Listed below are 8 crystals that contain boron with their band gaps, calculated in VASP 6.6.1 at the r2SCAN+rVV10 level. The structures used here come from a prior relaxation with rev-vdW-DF2. The calculations do not determine the mean atomic mass, which the formula gives.

\begin{tabular}{lrrr}
\hline
crystal & structure & mean atomic mass (u) & band gap (eV) \\
\hline
AgAuB2C2 & P-3m1 & 58.4 & 0.0 \\
AlInB2N4 & P3m1 & 27.4 & 0.0 \\
GaB3P2N2 & R3m & 24.0 & 0.9 \\
FeBN2 & P-6m2 & 23.7 & 0.0 \\
MnBN2 & P-6m2 & 23.4 & 0.0 \\
AlBN2 & Pmma & 16.5 & 2.8 \\
AlB3N4 & P-6m2 & 14.4 & 2.9 \\
B6PN5 & P-62m & 13.8 & 1.5 \\
\hline
\end{tabular}

The mean band gap is 1.9 eV among the 3 crystals that contain aluminium and 0.5 eV among the others. In most cases, a higher mean atomic mass goes with a smaller band gap. GaB3P2N2 and MnBN2 depart from this tendency. The mean atomic mass of GaB3P2N2 is higher (24.0 u against 23.4 u), but its band gap is larger (0.9 eV against 0.0 eV).